## Calculated Young's modulus, density, mean nearest-neighbour distance and formation energy for crystals of three elements

This table covers 6 crystals of three elements. The columns give Young's modulus, density, mean nearest-neighbour distance and formation energy, calculated with MS2 using GPAW.

| crystal | structure | Young's modulus (GPa) | density (g/cm³) | mean nearest-neighbour distance (Å) | formation energy (eV/atom) |
|---|---|---|---|---|---|
| RbPbI3 | cubic perovskite | 19 | 4.5 | 3.395 | -1.0967 |
| TlPbI3 | cubic perovskite | 17 | 5.4 | 3.376 | -0.5544 |
| LiAgS | half-Heusler | 47 | 4.6 | 2.586 | -0.6513 |
| Al2SbAs | P-4m2 | 95 | 4.0 | 2.535 | -0.3810 |
| CsLi3S2 | P-3m1 | 10 | 1.8 | 2.498 | -1.1123 |
| LiGaC | P6_3/mmc | 109 | 3.9 | 2.224 | 0.3471 |

For the Young's modulus, CsLi3S2 marks the low end of the table and LiGaC the high end. Crystals with a higher Young's modulus mostly have a higher formation energy as well. The tendency does not hold for RbPbI3 and TlPbI3. RbPbI3 has a higher Young's modulus (19 GPa vs. 17 GPa). Its formation energy is nonetheless lower (-1.0967 eV/atom vs. -0.5544 eV/atom).